### Data brief: bulk modulus and lattice parameter c of crystals of space group P-4m2

Below are bulk modulus and lattice parameter c of 9 crystals of space group P-4m2. None of the values is measured. They were computed in GPAW with WC.

\begin{tabular}{lrr}
\hline
crystal & bulk modulus (GPa) & c (Å) \\
\hline
GaBP2 & 118.42 & 5.18 \\
Si2GeSn & 70.37 & 5.80 \\
AlInAs2 & 64.72 & 5.86 \\
Al2SbAs & 62.36 & 5.91 \\
In2AsP & 61.22 & 5.97 \\
GaAlSb2 & 53.81 & 6.13 \\
Mg2SeS & 52.64 & 5.78 \\
InAlSb2 & 49.42 & 6.30 \\
AlGaBi2 & 43.46 & 6.30 \\
\hline
\end{tabular}

The bulk modulus spans from 43.46 GPa for AlGaBi2 to 118.42 GPa for GaBP2. Sorting by lattice parameter c roughly reverses the order by bulk modulus. The crystals with a larger lattice parameter c mostly show a lower bulk modulus. Not every pair fits. For Al2SbAs, the lattice parameter c is 5.91 Å, larger than the 5.78 Å of Mg2SeS. Its bulk modulus of 62.36 GPa is higher than the 52.64 GPa of Mg2SeS.